### Densities of states near the Fermi level in crystals of space group I4/mmm, computed values

For 7 crystals of space group I4/mmm, densities of states near the Fermi level were computed using LDA in GPAW, and the results are collected below. The crystal structures were relaxed beforehand with PBEsol. Mean atomic masses come from the formulas, not from the calculations.

| crystal | DOS within 0.2 eV of the Fermi level (states/eV per atom) | mean atomic mass (u) |
|---|---|---|
| CuAg2BN2 | 0.41 | 53.0 |
| BaHg2As2 | 0.37 | 137.7 |
| SrHg2As2 | 0.39 | 127.7 |
| SrCu2As2 | 0.39 | 72.9 |
| CeCu2Si2 | 1.28 | 64.7 |
| SrNi2Ge2 | 0.62 | 70.1 |
| LaRu2Ge2 | 0.46 | 97.3 |

Of all entries, CeCu2Si2 has the highest density of states near the Fermi level (1.28 states/eV per atom) and BaHg2As2 the lowest (0.37 states/eV per atom). The density of states near the Fermi level mostly runs against the mean atomic mass here, with some exceptions. Not every pair fits. SrNi2Ge2 has 70.1 u for the mean atomic mass and CuAg2BN2 has 53.0 u, but the density of states near the Fermi level of SrNi2Ge2 (0.62 states/eV per atom) is higher than that of CuAg2BN2 (0.41 states/eV per atom). Averaged over the 3 crystals that contain arsenic, the density of states near the Fermi level is 0.38 states/eV per atom, against 0.69 states/eV per atom for the rest.